Calculated maximum zone-centre phonon frequency without LO shift, elastic constant C12 and shear modulus of crystals of space group I-4m2

The table below listed the maximum zone-centre phonon frequency without LO shift, elastic constant C12 and shear modulus of 12 crystals of space group I-4m2, all calculated with r2SCAN in the unnamed code.

\begin{tabular}{lrrr}
\hline
crystal & max. phonon at Γ, no LO shift (cm⁻¹) & C12 (GPa) & shear modulus (GPa) \\
\hline
ZnCd2Se2S & 272.3 & 33 & 20 \\
CaCoNiGe2 & 271.5 & 35 & 57 \\
ZnHg4S5 & 282.7 & 38 & 17 \\
TiSi2C3 & 839.4 & 45 & 96 \\
TiGa2Ag & 242.6 & 105 & 45 \\
PdSiGe & 213.2 & 105 & 7 \\
Ta2Mo2CN & 665.4 & 123 & 155 \\
VWC & 834.6 & 140 & 124 \\
AlCu2Pt & 287.2 & 150 & 56 \\
HfNiRuSi2 & 543.2 & 152 & 100 \\
HfPtRuSi2 & 571.2 & 161 & 98 \\
AlCuRu2 & 298.3 & 176 & 68 \\
\hline
\end{tabular}

The table showed a tendency for the shear modulus to be higher in crystals whose maximum zone-centre phonon frequency without LO shift was higher. This did not hold for ZnHg4S5 and CaCoNiGe2. Although the maximum zone-centre phonon frequency without LO shift was higher for ZnHg4S5 (282.7 cm⁻¹) than for CaCoNiGe2 (271.5 cm⁻¹), the shear modulus of ZnHg4S5 (17 GPa) was lower than that of CaCoNiGe2 (57 GPa). We split the table into the 3 crystals that contain carbon and the others. The mean maximum zone-centre phonon frequency without LO shift was 779.8 cm⁻¹ for the first group and 331.4 cm⁻¹ for the second. Reading down the column, we found the highest maximum zone-centre phonon frequency without LO shift for TiSi2C3 (839.4 cm⁻¹) and the lowest maximum zone-centre phonon frequency without LO shift for PdSiGe (213.2 cm⁻¹).